**Maximum atomic spin moment, density of states near the Fermi level and mean nearest-neighbour distance of crystals that contain nickel: calculated values**

Below are 7 crystals that contain nickel. Their maximum atomic spin moment, density of states near the Fermi level and mean nearest-neighbour distance were computed at the PBEsol level with GPAW.

```
crystal    structure  max. spin moment of an atom (μB)  DOS within 0.2 eV of the Fermi level (states/eV per atom)  mean nearest-neighbour distance (Å)
CoNiPt2           Cm                               1.9                                                      1.169                                2.568
V2NiPtSi2        R3m                               1.1                                                      0.938                                2.362
MnNi2Ge      Heusler                               3.2                                                      0.674                                2.478
NiCu            P3m1                               0.5                                                      1.141                                2.461
FeCoNi2B2       Fmm2                               1.8                                                      0.944                                2.109
CoNiO2          R-3m                               2.3                                                      0.582                                2.062
MnFeNiPt        P2/m                               2.4                                                      1.346                                2.561
```

The mean nearest-neighbour distance and the density of states near the Fermi level go roughly hand in hand here. A larger mean nearest-neighbour distance generally comes with a higher density of states near the Fermi level. An example against the trend is MnNi2Ge compared with FeCoNi2B2. With 2.478 Å against 2.109 Å, MnNi2Ge has the larger mean nearest-neighbour distance. Its density of states near the Fermi level, however, is lower: 0.674 states/eV per atom against 0.944 states/eV per atom. Take MnNi2Ge (mean nearest-neighbour distance 2.478 Å) and NiCu (mean nearest-neighbour distance 2.461 Å). These values are close. The densities of states near the Fermi level, 0.674 states/eV per atom and 1.141 states/eV per atom, are not. Of all the crystals, MnFeNiPt has the highest density of states near the Fermi level, with 1.346 states/eV per atom. At the other end stands CoNiO2, with 0.582 states/eV per atom.